A table of crystals that contain oxygen with their band gaps

The table covers 9 crystals that contain oxygen. Its columns give the band gaps, computed with B3LYP in VASP 6.6.1. The calculations used structures already relaxed with a different method, PBE+D3(BJ). Unlike the other values, the mean atomic mass is simply worked out from the formula.

```
crystal    structure  mean atomic mass (u)  band gap (eV)
SnPbO2         I-4m2                  89.5          1.575
In2IBrO2        P4mm                  78.1          1.021
As2IBrO2        P4mm                  64.8          1.415
MgHfO3          P4mm                  50.2          3.968
As2O3         P2_1/c                  39.6          5.369
ZnAl2SnO6      P-3m1                  33.4          0.483
Sb3As5O12         P1                  46.6          4.805
MgSnO3          P4mm                  38.2          3.116
Sb2O3         P2_1/c                  58.3          3.998
```

Knowing the band gap of a crystal here does not help to guess its mean atomic mass. The largest band gap belongs to As2O3, with 5.369 eV. The smallest band gap belongs to ZnAl2SnO6, with 0.483 eV.